## Calculated mean nearest-neighbour distance, density, formation energy and density of states near the Fermi level of crystals of space group P-6m2

This table collects mean nearest-neighbour distance, density, formation energy and density of states near the Fermi level for 10 crystals of space group P-6m2, each calculated with PW91 in VASP 6.6.1. PW91 tends to overestimate volumes slightly, and the densities it gives are therefore slightly too low.

```json
[
  {"crystal": "Na2VZnO4", "mean nearest-neighbour distance (Å)": 1.96, "density (g/cm³)": 3.52, "formation energy (eV/atom)": -1.7583, "DOS within 0.2 eV of the Fermi level (states/eV per atom)": 0.2},
  {"crystal": "Na2NbZnO4", "mean nearest-neighbour distance (Å)": 2.05, "density (g/cm³)": 3.86, "formation energy (eV/atom)": -1.8217, "DOS within 0.2 eV of the Fermi level (states/eV per atom)": 0.1},
  {"crystal": "Na2TaZnO4", "mean nearest-neighbour distance (Å)": 2.04, "density (g/cm³)": 5.15, "formation energy (eV/atom)": -1.8941, "DOS within 0.2 eV of the Fermi level (states/eV per atom)": 0.1},
  {"crystal": "Zr2TaSbN4", "mean nearest-neighbour distance (Å)": 2.26, "density (g/cm³)": 8.51, "formation energy (eV/atom)": -0.8800, "DOS within 0.2 eV of the Fermi level (states/eV per atom)": 0.4},
  {"crystal": "HfTiN2", "mean nearest-neighbour distance (Å)": 2.19, "density (g/cm³)": 9.86, "formation energy (eV/atom)": -1.6828, "DOS within 0.2 eV of the Fermi level (states/eV per atom)": 0.3},
  {"crystal": "Zr2HfTaN4", "mean nearest-neighbour distance (Å)": 2.25, "density (g/cm³)": 10.65, "formation energy (eV/atom)": -1.5841, "DOS within 0.2 eV of the Fermi level (states/eV per atom)": 0.4},
  {"crystal": "Mn6NiIr", "mean nearest-neighbour distance (Å)": 2.43, "density (g/cm³)": 10.71, "formation energy (eV/atom)": -0.1345, "DOS within 0.2 eV of the Fermi level (states/eV per atom)": 0.8},
  {"crystal": "HfRuN2", "mean nearest-neighbour distance (Å)": 2.23, "density (g/cm³)": 11.54, "formation energy (eV/atom)": -0.2253, "DOS within 0.2 eV of the Fermi level (states/eV per atom)": 0.7},
  {"crystal": "MgAu4Ge", "mean nearest-neighbour distance (Å)": 2.75, "density (g/cm³)": 13.38, "formation energy (eV/atom)": -0.2010, "DOS within 0.2 eV of the Fermi level (states/eV per atom)": 0.4},
  {"crystal": "HfTaWC", "mean nearest-neighbour distance (Å)": 2.39, "density (g/cm³)": 14.94, "formation energy (eV/atom)": -0.1982, "DOS within 0.2 eV of the Fermi level (states/eV per atom)": 0.9}
]
```

Of all entries, HfTaWC has the highest density (14.94 g/cm³) and Na2VZnO4 the lowest (3.52 g/cm³). Crystals with a higher density of states near the Fermi level mostly have a higher density as well. Compare Mn6NiIr with MgAu4Ge. Mn6NiIr has the higher density of states near the Fermi level, 0.8 states/eV per atom against 0.4 states/eV per atom, and still its density of 10.71 g/cm³ is lower than the 13.38 g/cm³ of MgAu4Ge.